Density, formation energy and mean nearest-neighbour distance of crystals that contain selenium

The table lists density, formation energy and mean nearest-neighbour distance for 13 crystals that contain selenium. All values were calculated with PBEsol in SIESTA.

\begin{tabular}{lrrrr}
\hline
crystal & structure & density (g/cm³) & formation energy (eV/atom) & mean nearest-neighbour distance (Å) \\
\hline
Ga2Ag2TeSe3 & Fmm2 & 5.758 & -0.2835 & 2.5189 \\
Mg4Se3S & Pm & 2.958 & -1.2977 & 2.5276 \\
ZnHgSe2 & P6\_3mc & 6.667 & -0.3851 & 2.5329 \\
Zn3Se2S & Immm & 6.165 & -0.5391 & 2.5446 \\
LiInSe2 & I-42d & 4.431 & -0.8697 & 2.5540 \\
ZrSeS & Cm & 4.707 & -1.5810 & 2.5888 \\
CdHgTeSe & Pmm2 & 6.809 & -0.3048 & 2.7081 \\
YAgSe2 & P2\_12\_12\_1 & 6.234 & -1.2342 & 2.7101 \\
Ge3Se2S & Immm & 5.304 & -0.3290 & 2.7413 \\
In4Te2SeS & I-4m2 & 6.367 & -0.3823 & 2.8684 \\
Sn5Se3S2 & R-3m & 5.747 & -0.5164 & 2.9399 \\
Cd4Te3Se & R-3m & 7.280 & -0.2979 & 2.9420 \\
Ba4TeSe3 & Pm-3m & 5.111 & -2.0952 & 3.3356 \\
\hline
\end{tabular}

A higher density mostly goes with a higher formation energy in this table. Compare ZnHgSe2 with Ga2Ag2TeSe3. ZnHgSe2 has the higher density (6.667 g/cm³ against 5.758 g/cm³), but its formation energy is lower (-0.3851 eV/atom against -0.2835 eV/atom). YAgSe2 against Ge3Se2S is likewise an exception. Density: 6.234 g/cm³ for YAgSe2, 5.304 g/cm³ for Ge3Se2S. Formation energy: -1.2342 eV/atom for YAgSe2, -0.3290 eV/atom for Ge3Se2S. So YAgSe2 has the higher density but the lower formation energy.